**Band gap, effective hole mass and Young's modulus of crystals that contain tellurium**

Collected below are 8 crystals that contain tellurium and their band gap, effective hole mass and Young's modulus, each value the result of an r2SCAN calculation in GPAW.

```json
[
  {"crystal": "Li3NbTe3Se (R3m)", "band gap (eV)": 1.8, "hole mass (mₑ)": 1.1, "Young's modulus (GPa)": 12},
  {"crystal": "NaAlTe2 (I-42d)", "band gap (eV)": 2.9, "hole mass (mₑ)": 0.5, "Young's modulus (GPa)": 21},
  {"crystal": "NbAg3Te3Se (R3m)", "band gap (eV)": 1.2, "hole mass (mₑ)": 0.5, "Young's modulus (GPa)": 29},
  {"crystal": "NbAu3Te3Se (R3m)", "band gap (eV)": 1.1, "hole mass (mₑ)": 0.3, "Young's modulus (GPa)": 45},
  {"crystal": "ZnCd3Te2SeS (Pm)", "band gap (eV)": 0.3, "hole mass (mₑ)": 0.2, "Young's modulus (GPa)": 45},
  {"crystal": "ZnCdTe2 (P-4m2)", "band gap (eV)": 1.4, "hole mass (mₑ)": 0.2, "Young's modulus (GPa)": 50},
  {"crystal": "PbTe (rock salt)", "band gap (eV)": 1.0, "hole mass (mₑ)": 0.1, "Young's modulus (GPa)": 66},
  {"crystal": "BeTe (zinc blende)", "band gap (eV)": 2.4, "hole mass (mₑ)": 0.3, "Young's modulus (GPa)": 104}
]
```

Looking at Young's modulus alone, BeTe leads with 104 GPa, and Li3NbTe3Se trails with 12 GPa. As a rule, the effective hole mass falls as the Young's modulus rises in this table. The tendency has exceptions, among them BeTe and ZnCd3Te2SeS. Although the Young's modulus of BeTe is higher, at 104 GPa against 45 GPa, its effective hole mass is larger: 0.3 mₑ against 0.2 mₑ. Split the table in two. The 3 crystals that contain niobium average 29 GPa in Young's modulus, the remainder 57 GPa.